A comparison of volume per atom and density in crystals of space group P-6m2

Calculations with r2SCAN in the unnamed code provided the volume per atom and density of 8 crystals of space group P-6m2, which are presented in the following table. Unlike the other columns, the mean atomic mass is not a result of the calculations but is obtained from the formula of each crystal.

| crystal | volume per atom (Å³) | density (g/cm³) | mean atomic mass (u) |
|---|---|---|---|
| Y2GaInO6 | 13.3 | 5.732 | 45.83 |
| Nb3VN4 | 10.3 | 7.761 | 48.21 |
| Zr4AlSiN2 | 15.9 | 5.838 | 56.00 |
| Ni3CuSn2 | 13.9 | 9.473 | 79.51 |
| Pd2Ru2SiGe | 13.9 | 10.280 | 85.95 |
| ZrTaCu2 | 16.2 | 10.255 | 99.82 |
| La2BeSb2Se | 36.4 | 4.637 | 101.55 |
| TaWSi2 | 15.4 | 11.354 | 105.24 |

On the whole, a larger volume per atom is accompanied by a higher mean atomic mass. An exception is Zr4AlSiN2. Its volume per atom (15.9 Å³) is larger than that of Pd2Ru2SiGe (13.9 Å³), yet its mean atomic mass, 56.00 u, is lower than the 85.95 u of Pd2Ru2SiGe. The comparison of ZrTaCu2 with TaWSi2 gives a further exception. With 16.2 Å³, the volume per atom of ZrTaCu2 is larger than the 15.4 Å³ of TaWSi2, whereas the mean atomic mass of ZrTaCu2, at 99.82 u, is lower than that of TaWSi2, at 105.24 u. Although Zr4AlSiN2 and ZrTaCu2 are close in volume per atom, at 15.9 Å³ and 16.2 Å³, their mean atomic mass differs markedly, being 56.00 u and 99.82 u respectively.